The table below lists the energy above the bulk and mean nearest-neighbour distance of 7 sheets that contain chlorine, which I calculated with PET-MAD-S 1.6+D3(BJ) in UPET.

\begin{tabular}{lrr}
\hline
crystal & energy above the bulk (J/m²) & mean nearest-neighbour distance (Å) \\
\hline
CdHgPCl & 0.29 & 2.5333 \\
ScCl3 & 0.19 & 2.4898 \\
Re3Se4Cl & 0.37 & 2.4739 \\
TiPbCl6 & 0.19 & 2.4099 \\
Re3S4Cl & 0.32 & 2.3764 \\
NbS2Cl2 & 0.30 & 2.3276 \\
GaTeCl & 0.24 & 2.3270 \\
\hline
\end{tabular}

The mean nearest-neighbour distance and the energy above the bulk do not appear to be related in any clear way here.